### Table of maximum atomic spin moment, density of states near the Fermi level and work function for films with (001) faces

For 12 films with (001) faces, the table gives the maximum atomic spin moment, density of states near the Fermi level and work function as calculated with PBEsol in GPAW.

```
crystal        crystal structure                     film  max. spin moment of an atom (μB)  DOS within 0.2 eV of the Fermi level (states/eV per atom)  work function (eV)
Co2NiCu2(001)               Immm                    6.2 Å                             1.808                                                      1.485               4.376
Co5Ni(001)                  P2/m                    6.0 Å                             1.763                                                      1.402               5.231
CoPd(001)                   C2/m                   17.5 Å                             1.976                                                      1.198               4.880
Co(001)                      fcc                    8.7 Å                             1.845                                                      1.173               4.796
TiAu2(001)                I4/mmm                    8.5 Å                             0.101                                                      1.149               5.252
Co2Cu3(001)                 Immm                   18.9 Å                             1.731                                                      0.953               4.485
Fe3Ni2(001)                    –  13 Å, Ni at the surface                             2.595                                                      0.946               4.576
NaMoF6(001)                Fm-3m                   12.5 Å                             0.893                                                      0.932               5.469
FeCoNiO3(001)                  –  13 Å, Ni at the surface                             3.617                                                      0.836               4.370
Al2CoRu2(001)                  –  14 Å, Co at the surface                             1.774                                                      0.751               4.667
MnGaFeAs(001)               P2_1                    4.7 Å                             2.783                                                      0.569               4.504
MnCu2Sn(001)                Cmcm                    6.5 Å                             3.613                                                      0.546               4.473
```

The largest work function belongs to NaMoF6(001) at 5.469 eV, the smallest work function to FeCoNiO3(001) at 4.370 eV. Crystals with a larger maximum atomic spin moment mostly have a smaller work function. CoPd(001) and Co2Cu3(001) are an exception. With 1.976 μB against 1.731 μB, CoPd(001) has the larger maximum atomic spin moment, yet its work function of 4.880 eV is larger than the 4.485 eV of Co2Cu3(001). Averaged over the 3 crystals that contain copper, the work function is 4.445 eV. For the others it is 4.861 eV.